Results for point defects in crystals that contain germanium: distance to the site's neighbours, change in volume per atom and maximum gap near the Fermi level

Listed below are 17 point defects in crystals that contain germanium together with their distance to the site's neighbours, change in volume per atom and maximum gap near the Fermi level. Each value is the result of an HSE06 calculation performed in the unnamed plane-wave code.

| crystal | crystal structure | defect | mean distance to neighbours (Å) | change in volume (%) | max. gap near the Fermi level (eV) |
|---|---|---|---|---|---|
| Mg2Ge | antifluorite | Ca-doped, cell of 24 atoms | 2.851 | 2.7 | 0.65 |
| CdGeP2 | I-42d | Br-doped, cell of 32 atoms | 2.815 | 2.3 | 0.93 |
| ZnAg2GeSe4 | I-4 | Cl-doped, cell of 32 atoms | 2.721 | 1.1 | 0.64 |
| ZnGeSb2 | I-42d | Al-doped, cell of 32 atoms | 2.688 | 1.1 | 0.39 |
| ZnGeAs2 | I-42d | Pb-doped, cell of 40 atoms | 2.663 | 1.7 | 0.83 |
| CdCu2GeS4 | Pmn2_1 | Br-doped, cell of 32 atoms | 2.658 | 2.4 | 0.69 |
| Ag2GeTeS2 | Imm2 | 25% Cd | 2.648 | 2.2 | 0.41 |
| BeCdGe2P4 | I-4 | Hg-doped, cell of 40 atoms | 2.496 | -0.1 | 1.69 |
| BeCdGe2As4 | I-4 | Ga-doped, cell of 40 atoms | 2.474 | -0.1 | 1.05 |
| CuIrGeS4 | Imma | Al-doped, cell of 28 atoms | 2.393 | -0.1 | 1.39 |
| GeS2 | Fdd2 | Se-doped, cell of 36 atoms | 2.353 | 0.5 | 3.41 |
| MgGeN2 | Pna2_1 | P-doped, cell of 32 atoms | 2.306 | 4.3 | 3.41 |
| CaTiGeO5 | C2/c | Cl-doped, cell of 32 atoms | 2.176 | 3.9 | 2.88 |
| ZnCu2GeS4 | Pmn2_1 | Si-doped, cell of 32 atoms | 2.147 | -0.8 | 1.98 |
| SiGe4SnN8 | I-4 | In-doped, cell of 28 atoms | 2.097 | 3.1 | 1.32 |
| GeO2 | P4_12_12 | H-doped, cell of 24 atoms | 2.074 | 4.3 | 2.29 |
| ZnGeO3 | R3c | In-doped, cell of 40 atoms | 2.069 | 3.5 | 3.09 |

A larger distance to the site's neighbours mostly goes together with a smaller maximum gap near the Fermi level in this table. The tendency does not hold for Br-doped CdGeP2 and Ag2GeTeS2 with 25% Cd: with 2.815 Å the distance to the site's neighbours of Br-doped CdGeP2 is larger than the 2.648 Å of Ag2GeTeS2 with 25% Cd, while the maximum gap near the Fermi level of Br-doped CdGeP2, 0.93 eV, is larger than that of Ag2GeTeS2 with 25% Cd, 0.41 eV.